Young's modulus and density across crystals that contain ruthenium

Each row is one of 10 crystals that contain ruthenium. The columns give Young's modulus and density. Every value was calculated with PBEsol, using the unnamed code.

| crystal | Young's modulus (GPa) | density (g/cm³) |
|---|---|---|
| HfTaNbRu3 (P4mm) | 216.22 | 13.20 |
| CoRu (Cmcm) | 398.07 | 11.38 |
| Pt3Ru2 (R-3m) | 323.27 | 18.20 |
| Al6Cu3PtRu2 (P4/mmm) | 187.52 | 7.83 |
| Ru4Si3Sn (R3) | 250.56 | 9.02 |
| Al3AuRu2 (P4/mmm) | 253.36 | 9.54 |
| CuAgIrRu (P3m1) | 235.66 | 13.81 |
| ThRu2 (cubic Laves) | 42.66 | 13.30 |
| HfPdRuSi2 (I-4m2) | 231.92 | 9.72 |
| TiCu4Ru (F-43m) | 149.83 | 9.07 |

At the top of the density range is Pt3Ru2, with 18.20 g/cm³. At the bottom is Al6Cu3PtRu2, with 7.83 g/cm³. In this set, the Young's modulus does not follow the density in any clear way. HfTaNbRu3 and ThRu2 match closely in density (13.20 g/cm³, 13.30 g/cm³). They part clearly in Young's modulus (216.22 GPa, 42.66 GPa).